# Calculated density of states near the Fermi level and substitution energy for a set of point defects in crystals that contain sulfur

The table below lists the density of states near the Fermi level and substitution energy of 8 point defects in crystals that contain sulfur, calculated with PBEsol in VASP.

| crystal | crystal structure | defect | DOS within 0.4 eV of the Fermi level (states/eV per atom) | substitution energy (eV) |
|---|---|---|---|---|
| Nb2CS | P6_3/mmc | N-doped, cell of 32 atoms | 0.467 | -0.6 |
| Pt2TeSe2S | Cm | Cl-doped, cell of 36 atoms | 0.315 | 0.4 |
| Zr2CS | P6_3/mmc | Se-doped, cell of 32 atoms | 0.225 | 0.8 |
| CdSnS3 | R32 | Sb-doped, cell of 30 atoms | 0.103 | 0.9 |
| Zr4Al2CS | P-3m1 | B-doped, cell of 32 atoms | 0.507 | 1.2 |
| Cu3AsS4 | Pmn2_1 | Sb-doped, cell of 32 atoms | 0.325 | 1.5 |
| In2FeS4 | spinel | N-doped, cell of 28 atoms | 0.374 | 2.0 |
| Ti2CuS4 | spinel | Sn-doped, cell of 28 atoms | 0.398 | 2.8 |

At the two ends of the density of states near the Fermi level range stand B-doped Zr4Al2CS, at the top with 0.507 states/eV per atom, and Sb-doped CdSnS3, at the bottom with 0.103 states/eV per atom. We see no consistent pattern linking substitution energy to density of states near the Fermi level among these crystals. Each defect is neutral, and its energy is for atoms exchanged with the pure elements.